### Calculated densities of states near the Fermi level for crystals of space group P4/mmm

Here are 16 crystals of space group P4/mmm with their densities of states near the Fermi level. The values were calculated with WC, using GPAW 26.7.0. The crystal structures themselves had been relaxed beforehand with a different method, PBEsol. The mean atomic mass column did not need any calculation, since it comes straight from the chemical formula.

```
crystal      mean atomic mass (u)  DOS within 0.2 eV of the Fermi level (states/eV per atom)
K2ZrWO6                      44.9                                                      0.098
Ti3Co                        50.6                                                      1.188
KSn2PCl6                     52.0                                                      1.365
Mn3GaCo4                     58.8                                                      0.602
Fe5Co2NiPt2                  84.6                                                      0.808
TaNbC2                       74.5                                                      0.336
CsSn2PCl6                    61.4                                                      1.445
In2SbP                       95.6                                                      0.571
Ba2NbBiO6                    67.3                                                      0.127
Fe3Co                        56.6                                                      0.714
NbSn2BiO6                    63.5                                                      0.253
CdHgTeS                     118.2                                                      0.296
RbSn2PCl6                    56.7                                                      1.395
Fe3Pt                        90.7                                                      0.968
Lu6ZnSnC2                   125.8                                                      0.371
GaCo4Ru3                     76.1                                                      1.339
```

The density of states near the Fermi level ranges from 0.098 states/eV per atom for K2ZrWO6 up to 1.445 states/eV per atom for CsSn2PCl6. If you sort the crystals by density of states near the Fermi level, the mean atomic mass jumps around without any clear trend. If you separate out the 3 crystals that contain chlorine, their mean density of states near the Fermi level is 1.402 states/eV per atom, compared with 0.590 states/eV per atom for the rest. Look at KSn2PCl6 1.365 states/eV per atom, RbSn2PCl6 1.395 states/eV per atom, CsSn2PCl6 1.445 states/eV per atom, where just one element goes down the periodic table within its group. The density of states near the Fermi level increases throughout.